# Table of maximum gap near the Fermi level, distance to the site's neighbours and change in volume per atom for point defects in crystals that contain copper

This page collects the maximum gap near the Fermi level, distance to the site's neighbours and change in volume per atom of 10 point defects in crystals that contain copper, as calculated with r2SCAN in the unnamed plane-wave code.

```json
[
  {"crystal": "InCuTe2", "crystal structure": "I-42d", "defect": "Sb-doped, cell of 32 atoms", "max. gap near the Fermi level (eV)": 0.36, "mean distance to neighbours (Å)": 2.651, "change in volume (%)": -0.30},
  {"crystal": "GaCuTe2", "crystal structure": "I-42d", "defect": "25% Ag", "max. gap near the Fermi level (eV)": 0.64, "mean distance to neighbours (Å)": 2.736, "change in volume (%)": 3.03},
  {"crystal": "Cu2HgSnSe4", "crystal structure": "I-42m", "defect": "Bi-doped, cell of 40 atoms", "max. gap near the Fermi level (eV)": 0.23, "mean distance to neighbours (Å)": 2.792, "change in volume (%)": 1.00},
  {"crystal": "MgCu2GeTe4", "crystal structure": "I-42m", "defect": "25% As", "max. gap near the Fermi level (eV)": 0.34, "mean distance to neighbours (Å)": 2.430, "change in volume (%)": -6.19},
  {"crystal": "GaInCu2O4", "crystal structure": "Pmma", "defect": "Sn-doped, cell of 32 atoms", "max. gap near the Fermi level (eV)": 0.37, "mean distance to neighbours (Å)": 2.108, "change in volume (%)": 3.71},
  {"crystal": "CrCuS2", "crystal structure": "R3m", "defect": "Sn-doped, cell of 28 atoms", "max. gap near the Fermi level (eV)": 0.42, "mean distance to neighbours (Å)": 2.674, "change in volume (%)": 3.19},
  {"crystal": "In4CuAg3Te8", "crystal structure": "P-4", "defect": "Si-doped, cell of 32 atoms", "max. gap near the Fermi level (eV)": 0.30, "mean distance to neighbours (Å)": 2.679, "change in volume (%)": -0.88},
  {"crystal": "CdCu2SnS4", "crystal structure": "I-42m", "defect": "P-doped, cell of 32 atoms", "max. gap near the Fermi level (eV)": 0.30, "mean distance to neighbours (Å)": 2.359, "change in volume (%)": 0.11},
  {"crystal": "GaCuSe2", "crystal structure": "I-42d", "defect": "25% Cd", "max. gap near the Fermi level (eV)": 0.25, "mean distance to neighbours (Å)": 2.640, "change in volume (%)": 6.91},
  {"crystal": "Ga2CuAgTe2Se2", "crystal structure": "C2", "defect": "I-doped, cell of 40 atoms", "max. gap near the Fermi level (eV)": 0.47, "mean distance to neighbours (Å)": 2.849, "change in volume (%)": 1.30}
]
```

Knowing the change in volume per atom of a crystal in this table tells one little about its maximum gap near the Fermi level. The 5 crystals that contain tellurium have a mean maximum gap near the Fermi level of 0.42 eV, compared with 0.31 eV for the rest.